For 10 crystals that contain nitrogen, the mean nearest-neighbour distance and bulk modulus were calculated with PBEsol, using VASP 6.6.1. The results are given in the table below.

| crystal | structure | mean nearest-neighbour distance (Å) | bulk modulus (GPa) |
|---|---|---|---|
| Sc3TiN4 | Pm-3m | 2.199 | 234 |
| Ga3P2N | I-4m2 | 2.186 | 105 |
| Sc3AlN4 | C2/m | 2.158 | 219 |
| Cr3InN | Pm-3m | 2.096 | 243 |
| Y2AlN3 | P6_3mc | 2.064 | 130 |
| TiRuCN | P4/mmm | 2.063 | 303 |
| TiV3N4 | Pm-3m | 2.054 | 332 |
| Hf3Sn3N8 | R3 | 2.039 | 112 |
| CuAsN2 | I-42d | 1.890 | 168 |
| Na2LiN3O6 | Imm2 | 1.540 | 30 |

Of the crystals in the table, TiV3N4 has the highest bulk modulus, at 332 GPa, and Na2LiN3O6 has the lowest, at 30 GPa. No consistent pattern links the mean nearest-neighbour distance to the bulk modulus here.

Although TiV3N4 and Hf3Sn3N8 share almost the same mean nearest-neighbour distance (2.054 Å against 2.039 Å), the bulk modulus of TiV3N4 is 332 GPa and that of Hf3Sn3N8 is 112 GPa. Of the crystals in the table, 3 contain titanium. Their mean bulk modulus is 290 GPa, while the remaining crystals average 144 GPa.